Computed density, mean nearest-neighbour distance and formation energy across a set of crystals of space group R3m

The table below lists the density, mean nearest-neighbour distance and formation energy of 13 crystals of space group R3m, all calculated with PBE in Quantum ESPRESSO.

| crystal | density (g/cm³) | mean nearest-neighbour distance (Å) | formation energy (eV/atom) |
|---|---|---|---|
| Y2ClF | 3.97 | 2.58 | −1.98 |
| Al4SbAs3 | 3.77 | 2.50 | −0.38 |
| TiAl2Co | 4.47 | 2.56 | −0.11 |
| KBS2 | 2.32 | 2.13 | −0.23 |
| Zr2FeRuSe2 | 7.72 | 2.54 | −0.58 |
| BeCd2Hg2Te5 | 6.24 | 2.75 | −0.25 |
| MgAlGaSe4 | 4.21 | 2.50 | −0.76 |
| Ga4BAs5 | 5.00 | 2.38 | −0.16 |
| NaScTeS | 3.85 | 2.78 | −1.42 |
| Ni2Cu3AgSn2 | 9.17 | 2.61 | 0.03 |
| Cd7Se2S5 | 4.83 | 2.59 | −0.63 |
| MgSnP2 | 3.32 | 2.51 | −0.26 |
| Hf2NbMoC4 | 10.59 | 2.25 | −0.64 |

Here the mean nearest-neighbour distance and the density appear to be largely unrelated. Close agreement in mean nearest-neighbour distance between Ni2Cu3AgSn2 (2.61 Å) and Cd7Se2S5 (2.59 Å) is not matched by their density, which is 9.17 g/cm³ and 4.83 g/cm³.